Comparing elastic constant C33 and elastic constant C12 across crystals of space group R-3m that contain tin

The table below gives the elastic constant C33 and elastic constant C12 for 15 crystals of space group R-3m that contain tin. All numbers come from SevenNet-l3i5 calculations run in SevenNet.

\begin{tabular}{lrr}
\hline
crystal & C33 (GPa) & C12 (GPa) \\
\hline
Ir3Sn2S2 & 154 & 101.72 \\
Ge3Sn3N8 & 356 & 107.92 \\
Cu3Pd3Sn2 & 202 & 139.19 \\
Sn2CO & 154 & 84.01 \\
Sn2Te3Se & 28 & 17.67 \\
HgPt6Sn & 277 & 164.26 \\
Ti4Cr2AlSn & 213 & 133.65 \\
Ni3Cu3Sn2 & 231 & 148.59 \\
Sn2SeS3 & 69 & 19.03 \\
Li4Cd2SnPb & 51 & 25.33 \\
Ti4AlMo2Sn & 221 & 125.61 \\
SrSnF4 & 96 & 50.61 \\
Ni6HgSn & 236 & 126.58 \\
Sn2SeO3 & 144 & 35.24 \\
GeSnS2 & 83 & 34.81 \\
\hline
\end{tabular}

Crystals with a higher elastic constant C33 tend to have a higher elastic constant C12 as well. This is a general trend and not a strict rule. One exception can be seen when Ge3Sn3N8 is compared with Cu3Pd3Sn2. Ge3Sn3N8 has the higher elastic constant C33, 356 GPa against 202 GPa. But its elastic constant C12 is lower, 107.92 GPa against 139.19 GPa.